# Lattice parameter b and lattice parameter a across crystals of space group Pmmn that contain selenium

Below are the lattice parameter b and lattice parameter a of 7 crystals of space group Pmmn that contain selenium. None of these numbers are measured. They come from r2SCAN calculations done in VASP.

```
crystal  b (Å)  a (Å)
ZrHfSe4   4.61   4.61
Hg2SeS    5.74   3.95
Cd2SeS    5.58   3.94
Mg2SeS    5.34   3.76
ZrTiSe4   5.23   3.70
Zn2SeS    5.21   3.65
AlInSe2   5.65   3.62
```

I could not see any consistent connection between the lattice parameters a and the lattice parameters b in this set. Going down the group in the series Zn2SeS 5.21 Å, Cd2SeS 5.58 Å, Hg2SeS 5.74 Å, the lattice parameter b rises at every step. Hg2SeS has the largest lattice parameter b, at 5.74 Å, while ZrHfSe4 has the smallest, at 4.61 Å.